The table lists the formation energy, lattice parameter a, density and density of states near the Fermi level of 11 crystals with the Heusler structure, calculated with rSCAN in VASP.

| crystal | formation energy (eV/atom) | a (Å) | density (g/cm³) | DOS within 0.2 eV of the Fermi level (states/eV per atom) |
|---|---|---|---|---|
| MnInCo2 | -0.006 | 5.992 | 8.882 | 1.00 |
| Ni2PdSn | -0.208 | 6.032 | 10.364 | 0.56 |
| Ni2CuSn | -0.123 | 5.914 | 9.620 | 0.51 |
| Ni2AuSn | -0.088 | 6.131 | 12.482 | 0.50 |
| MnCo2Sn | -0.184 | 5.942 | 9.228 | 0.40 |
| LiAl2Ir | -0.811 | 5.998 | 7.793 | 0.37 |
| Al2NiPt | -0.863 | 5.949 | 9.707 | 0.37 |
| MgScZn2 | -0.336 | 6.531 | 4.770 | 0.34 |
| LiGaAg2 | -0.202 | 6.300 | 7.768 | 0.26 |
| Al2NiCu | -0.461 | 5.803 | 5.991 | 0.22 |
| LiAl2Pd | -0.664 | 6.060 | 4.994 | 0.21 |

The density ranges from 4.770 g/cm³ for MgScZn2 to 12.482 g/cm³ for Ni2AuSn. Crystals with a higher density tend to have a higher density of states near the Fermi level.

Ni2AuSn deviates from this trend: its density (12.482 g/cm³) exceeds that of MnInCo2 (8.882 g/cm³), yet its density of states near the Fermi level (0.50 states/eV per atom) is lower than that of MnInCo2 (1.00 states/eV per atom). A second exception is Al2NiCu against MgScZn2: the density of Al2NiCu is higher (5.991 g/cm³ against 4.770 g/cm³), yet its density of states near the Fermi level is lower (0.22 states/eV per atom against 0.34 states/eV per atom). Crystals that contain tin (4 in total) show a mean density of 10.424 g/cm³, compared with 7.129 g/cm³ for the others.